Calculated gap between filled and empty levels and maximum atomic spin moment for zirconium-doped crystals

We calculated the gap between filled and empty levels and maximum atomic spin moment of 7 zirconium-doped crystals with r2SCAN, using VASP. The table shows the results. The crystal structures had been relaxed with PBEsol before these calculations.

| crystal | crystal structure | defect | gap between filled and empty levels (eV) | max. spin moment of an atom (μB) |
|---|---|---|---|---|
| YAlO3 | Imma | Zr-doped, cell of 40 atoms | 0.664 | 0.67 |
| AsI3 | – | Zr-doped, sheet, cell of 32 atoms | 0.338 | 0.56 |
| LuH3O3 | P6_3 | Zr-doped, cell of 28 atoms | 0.194 | 0.06 |
| BaLa2MnS5 | I4/mcm | Zr-doped, cell of 36 atoms | 0.105 | 4.09 |
| Na2TaNbO6 | R3 | Zr-doped, cell of 40 atoms | 0.032 | 0.11 |
| ScAlO3 | R3 | Zr-doped, cell of 40 atoms | 0.030 | 0.38 |
| Al2O3 | R-3c | Zr-doped, cell of 40 atoms | 0.000 | 0.72 |

Comparing the maximum atomic spin moment with the gap between filled and empty levels across the table reveals no clear pattern. Zr-doped YAlO3 has the largest gap between filled and empty levels in the table, 0.664 eV, and Zr-doped Al2O3 has the smallest, 0.000 eV.